Using Quantum ESPRESSO with PBE, I obtained the maximum gap near the Fermi level and defect formation energy of 11 germanium vacancies, listed in the table below.

| crystal | crystal structure | defect | max. gap near the Fermi level (eV) | defect formation energy (eV) |
|---|---|---|---|---|
| Mg2SiGeO6 | R3 | Ge vacancy, cell of 39 atoms | 3.54 | 9.912 |
| KAgGeF6 | F-43m | Ge vacancy, cell of 35 atoms | 3.17 | 9.313 |
| Si2GeN4 | Pm | Ge vacancy (site 2 of 2), cell of 27 atoms | 2.85 | 8.601 |
| Si3Ge3N8 | Pm | Ge vacancy (site 2 of 3), cell of 27 atoms | 2.33 | 8.803 |
| ZnGeO3 | R-3 | Ge vacancy, cell of 39 atoms | 1.70 | 9.790 |
| SiGe5N8 | I-4 | Ge vacancy (site 2 of 2), cell of 27 atoms | 1.03 | 7.628 |
| Zr3Ge3N8 | C2 | Ge vacancy (site 2 of 2), cell of 27 atoms | 0.96 | 4.452 |
| GeO2 | Pa-3 | Ge vacancy, cell of 23 atoms | 0.95 | 5.014 |
| Ge5Te4S | Cm | Ge vacancy (site 2 of 5), cell of 29 atoms | 0.68 | 0.431 |
| GeTe | R3m | Ge vacancy, cell of 31 atoms | 0.57 | 0.567 |
| SrCaGe | Pnma | Ge vacancy, cell of 23 atoms | 0.41 | 2.984 |

Of the crystals in the table, the Ge vacancy in Mg2SiGeO6 has the highest defect formation energy (9.912 eV) and the Ge vacancy in Ge5Te4S the lowest (0.431 eV). There is a general tendency for the defect formation energy to be higher when the maximum gap near the Fermi level is larger. The tendency does not hold for the Ge vacancy in Si2GeN4 and the Ge vacancy in ZnGeO3. The maximum gap near the Fermi level of the Ge vacancy in Si2GeN4 is larger (2.85 eV, against 1.70 eV for the Ge vacancy in ZnGeO3). Its defect formation energy is lower (8.601 eV, against 9.790 eV). I treat all defects as neutral, and the reference for exchanged atoms is the pure elements.